For each of 7 crystals that contain arsenic, the table records the band gap, net spin moment per atom and density as calculated with r2SCAN in the unnamed plane-wave code.

| crystal | structure | band gap (eV) | net moment per atom (μB) | density (g/cm³) |
|---|---|---|---|---|
| Co2As2O7 | C2/m | 1.46 | 0.545 | 4.816 |
| LiFeAsO4 | Pnma | 0.74 | 0.571 | 4.312 |
| Li2MnFeAs2O8 | Pmc2_1 | 0.70 | 0.643 | 4.216 |
| Al4CoAs4Se | R3m | 0.60 | 0.300 | 3.995 |
| TbCuAs2 | P4/nmm | 0.00 | 1.518 | 8.283 |
| Fe3As | Pm-3n | 0.00 | 1.990 | 8.137 |
| Co3As | Pm-3n | 0.00 | 1.217 | 8.956 |

No crystal in the table exceeds the net spin moment per atom of Fe3As, which is 1.990 μB, and none falls below that of Al4CoAs4Se, which is 0.300 μB. There is a general tendency for the net spin moment per atom to be smaller in crystals with a larger band gap. The tendency does not hold for LiFeAsO4 and Al4CoAs4Se. With a band gap of 0.74 eV, LiFeAsO4 exceeds Al4CoAs4Se (0.60 eV), while its net spin moment per atom of 0.571 μB is larger than the 0.300 μB of Al4CoAs4Se. Crystals that contain oxygen, 3 in number, show a mean net spin moment per atom of 0.586 μB, compared with 1.256 μB for the rest.